### Calculated maximum shift of a host atom and density of states near the Fermi level for point defects in crystals that contain gallium

Calculated values of maximum shift of a host atom and density of states near the Fermi level follow for 7 point defects in crystals that contain gallium. Method: PBEsol. Program: VASP 6.6.1.

| crystal | crystal structure | defect | max. shift of a host atom (Å) | DOS within 0.4 eV of the Fermi level (states/eV per atom) |
|---|---|---|---|---|
| ZrZn2Ga | P4/mmm | Ga vacancy, cell of 31 atoms | 0.034 | 0.43 |
| Ga2RhRu | Heusler | Rh vacancy, cell of 31 atoms | 0.053 | 0.37 |
| GaRu3 | P6_3/mmc | Ga-on-Ru antisite, cell of 24 atoms | 0.077 | 1.26 |
| AlGaSbP | R3m | Al-on-P antisite, cell of 28 atoms | 0.141 | 0.21 |
| Be2AlGaIr4 | R-3m | Ir vacancy (next to 1 Al, 4 Be and 3 Ga), cell of 31 atoms | 0.151 | 0.36 |
| Ga7Pd3 | Im-3m | Ga-on-Pd antisite, cell of 40 atoms | 0.173 | 0.21 |
| GaBAsP | R3m | B-on-P antisite, cell of 28 atoms | 0.369 | 0.15 |

The trend is negative. Crystals whose maximum shift of a host atom is larger usually show a lower density of states near the Fermi level. Compare the Ga-on-Ru antisite in GaRu3 and the Ga vacancy in ZrZn2Ga. Maximum shift of a host atom: 0.077 Å and 0.034 Å. Density of states near the Fermi level: 1.26 states/eV per atom and 0.43 states/eV per atom. So the Ga-on-Ru antisite in GaRu3 has the larger maximum shift of a host atom but the higher density of states near the Fermi level. The maximum shift of a host atom of the B-on-P antisite in GaBAsP is the largest in the set (0.369 Å). The maximum shift of a host atom of the Ga vacancy in ZrZn2Ga is the smallest (0.034 Å).